The table lists maximum zone-centre phonon frequency without LO shift and elastic constant C44 for 11 crystals of space group Pm-3m, calculated with PBE in GPAW.

| crystal | max. phonon at Γ, no LO shift (cm⁻¹) | C44 (GPa) |
|---|---|---|
| LaB6 | 1258.8 | 91 |
| Sc3InC | 438.4 | 81 |
| Sc3GaC | 468.9 | 79 |
| Sc3SnB | 480.8 | 61 |
| Mg3ZnSe4 | 214.2 | 40 |
| Sc3AlSi | 469.5 | 24 |
| Sc3GaGe | 372.7 | 20 |
| Ba4Se3O | 135.3 | 18 |
| Ba4TeSe3 | 125.0 | 14 |
| Ag4I3Cl | 106.5 | 9 |
| K4I3Cl | 116.4 | 4 |

- A higher maximum zone-centre phonon frequency without LO shift is mostly found in crystals whose elastic constant C44 is higher.
- An exception: Sc3InC has a higher elastic constant C44 than Sc3SnB (81 GPa against 61 GPa), while its maximum zone-centre phonon frequency without LO shift is lower (438.4 cm⁻¹ against 480.8 cm⁻¹).
- LaB6 has the highest maximum zone-centre phonon frequency without LO shift in the table, 1258.8 cm⁻¹, and Ag4I3Cl the lowest, 106.5 cm⁻¹.